**A computational survey of mean nearest-neighbour distance and density in crystals that contain rhodium**

We report the mean nearest-neighbour distance and density of 8 crystals that contain rhodium, calculated at the mBEEF level with VASP. Values of the mean atomic mass are derived from the formula rather than from the calculations.

| crystal | mean nearest-neighbour distance (Å) | mean atomic mass (u) | density (g/cm³) |
|---|---|---|---|
| HfRhAs (half-Heusler) | 2.5932 | 119 | 11.02 |
| Al4Ni3Rh (P4/mmm) | 2.4783 | 48 | 6.69 |
| Al3NiRh2 (P4/mmm) | 2.5257 | 58 | 7.60 |
| Ta2Al3Rh (P6_3/mmc) | 2.5782 | 91 | 10.12 |
| ZrRhAs (half-Heusler) | 2.6136 | 90 | 8.13 |
| TiRh (P4/mmm) | 2.6806 | 75 | 8.60 |
| TiRhAs (half-Heusler) | 2.5206 | 75 | 7.60 |
| Rh7W (Fm-3m) | 2.6827 | 113 | 13.75 |

On the whole, the data show a positive tendency, with a higher mean atomic mass mostly found alongside a higher density. Comparing TiRh with ZrRhAs illustrates a departure from the trend. With a density of 8.60 g/cm³ against 8.13 g/cm³, TiRh might be expected to follow the pattern, yet its mean atomic mass of 75 u is lower than the 90 u found for ZrRhAs.

That ZrRhAs is less dense than TiRh while having heavier atoms follows from the space they occupy: the volume per atom is 18.3 Å³ for ZrRhAs and 14.6 Å³ for TiRh. A monotonic increase in the density is found for TiRhAs 7.60 g/cm³, ZrRhAs 8.13 g/cm³, HfRhAs 11.02 g/cm³, whose members differ by one element from the same group.